# Calculated surface energy and mean nearest-neighbour distance for films with (001) faces

The table holds calculated surface energy and mean nearest-neighbour distance for 9 films with (001) faces. All runs used PET-OMat-S in UPET.

| crystal | crystal structure | film | surface energy (J/m²) | mean nearest-neighbour distance (Å) |
|---|---|---|---|---|
| NiB(001) | Cmcm | 6.0 Å | 2.408 | 1.9320 |
| GaN(001) | rock salt | 10.7 Å | 0.784 | 2.1108 |
| ZrHf2C3(001) | Immm | 19.6 Å | 3.300 | 2.2744 |
| LaAl4Co(001) | Pmma | 13.8 Å | 0.942 | 2.5621 |
| Cr3Te4(001) | C2/m | 6.1 Å | 0.606 | 2.5701 |
| GaSb(001) | Pa-3 | 7.5 Å | 0.317 | 2.6631 |
| PbS(001) | rock salt | 14.8 Å | 0.198 | 2.8635 |
| Mg2AgSn2(001) | I4_1/amd | 15.7 Å | 0.545 | 2.8642 |
| Li(001) | fcc | 17.2 Å | 0.437 | 3.0485 |

- As a rule, the mean nearest-neighbour distance is smaller where the surface energy is higher, with some exceptions.
- Compare Mg2AgSn2(001) with GaSb(001): Mg2AgSn2(001) has the higher surface energy (0.545 J/m² versus 0.317 J/m²), but a mean nearest-neighbour distance (2.8642 Å) that is larger than that of GaSb(001) (2.6631 Å).
- The largest mean nearest-neighbour distance in the table belongs to Li(001), at 3.0485 Å, and the smallest to NiB(001), at 1.9320 Å.